The following table summarises density of states near the Fermi level, surface energy and mean nearest-neighbour distance for 7 films with (101) faces. The values were computed in the unnamed plane-wave code at the r2SCAN level.

```
crystal,crystal structure,film,DOS within 0.2 eV of the Fermi level (states/eV per atom),surface energy (J/m²),mean nearest-neighbour distance (Å)
Ti4AlRu5(101),P4/mmm,11.9 Å,0.353,3.109,2.519
NiPdSn4(101),P4/mmm,14.6 Å,0.420,0.601,2.694
CoSn2(101),I4/mcm,10.2 Å,0.682,0.782,2.608
W2B(101),I4/mcm,5.4 Å,0.686,3.528,2.292
VMo4Si2Ge(101),I4/mcm,6.5 Å,0.704,2.239,2.527
Ti5AlSb2(101),I4/mcm,11.5 Å,1.004,1.679,2.715
Nb8Ru(101),I4/mmm,6.1 Å,1.070,2.704,2.622
```

At the ends of the range of the mean nearest-neighbour distance stand Ti5AlSb2(101) (2.715 Å) and W2B(101) (2.292 Å). The surface energy and the mean nearest-neighbour distance tend to move in opposite directions, a higher surface energy usually being accompanied by a smaller mean nearest-neighbour distance. The tendency does not hold for Ti5AlSb2(101) compared with NiPdSn4(101). With surface energy values of 1.679 J/m² and 0.601 J/m², their mean nearest-neighbour distances are 2.715 Å and 2.694 Å, so the mean nearest-neighbour distance of Ti5AlSb2(101) is larger.